Here we compare effective hole mass, effective electron mass and band gap for 9 crystals that contain sulfur. The values come from calculations with PBE, run in FLEUR. Each crystal structure was first relaxed with PBEsol, then used in these calculations. The formula fixes the mean atomic mass. It is not an output of the calculations.

| crystal | mean atomic mass (u) | hole mass (mₑ) | electron mass (mₑ) | band gap (eV) |
|---|---|---|---|---|
| Li2S (antifluorite) | 15.3 | 0.719 | 0.400 | 3.38 |
| BaNa2S2 (P-3m1) | 49.5 | 1.010 | 0.297 | 3.10 |
| CaGeS2 (R-3m) | 44.2 | 0.394 | 0.289 | 1.60 |
| CuSbS2 (P3m1) | 62.4 | 0.440 | 0.196 | 0.33 |
| ZnS (wurtzite) | 48.7 | 0.447 | 0.183 | 2.29 |
| ZnSnSeS (P3m1) | 73.8 | 0.304 | 0.135 | 0.73 |
| Cd4TeS3 (P-43m) | 84.2 | 0.235 | 0.097 | 0.75 |
| Zn2HgSeS2 (P3m1) | 79.1 | 0.217 | 0.085 | 0.64 |
| ZnHgS2 (P-4m2) | 82.5 | 0.190 | 0.081 | 0.59 |

Compare the two ends. Li2S shows the largest band gap, 3.38 eV. CuSbS2 shows the smallest band gap, 0.33 eV. There is a tendency here. Crystals with a larger band gap mostly show a larger effective hole mass too. Take Cd4TeS3 and CuSbS2. Cd4TeS3 has the larger band gap, 0.75 eV against 0.33 eV. But its effective hole mass is smaller, 0.235 mₑ against 0.440 mₑ.